## Formation energy and volume per atom of crystals of space group I-4m2 that contain boron

This table holds formation energy and volume per atom for 19 crystals of space group I-4m2 that contain boron. The values come from PBEsol calculations run in VASP.

```
crystal    formation energy (eV/atom)  volume per atom (Å³)
B7AsN6                        -0.8915                   7.1
FeCoB2                        -0.4486                   7.7
B7As2N5                       -0.4244                   7.8
VCoB2                         -0.6612                   8.2
TaNbB2O8                      -2.7738                   8.8
Ga3B2N5                       -0.6150                   8.9
CrMoB2                        -0.5394                   9.2
GaB2PN2                       -0.3961                   9.5
WMoB2                         -0.5000                  10.2
YSc2BN4                       -0.9584                  11.2
YCoAgB2                       -0.1265                  12.3
AlB2AsP2                      -0.1694                  15.0
B3SbAs2                        0.1587                  15.0
B3Sb2P                         0.2233                  15.6
InB2AsP2                       0.0390                  16.1
Ga2BP3                        -0.2235                  17.0
Ga2InB2P5                     -0.1121                  17.2
Al2BAsP2                      -0.2190                  18.0
Al2BSbAs2                      0.0817                  21.5
```

Crystals with a higher formation energy mostly have a larger volume per atom as well. Compare B7As2N5 with YSc2BN4. With -0.4244 eV/atom, B7As2N5 has a higher formation energy than YSc2BN4 (-0.9584 eV/atom), and still its volume per atom of 7.8 Å³ is smaller than that of YSc2BN4, which is 11.2 Å³. Likewise, B3SbAs2 has a higher formation energy than Al2BAsP2 (0.1587 eV/atom and -0.2190 eV/atom), but the volume per atom of B3SbAs2 is smaller, at 15.0 Å³ for B3SbAs2 against 18.0 Å³ for Al2BAsP2.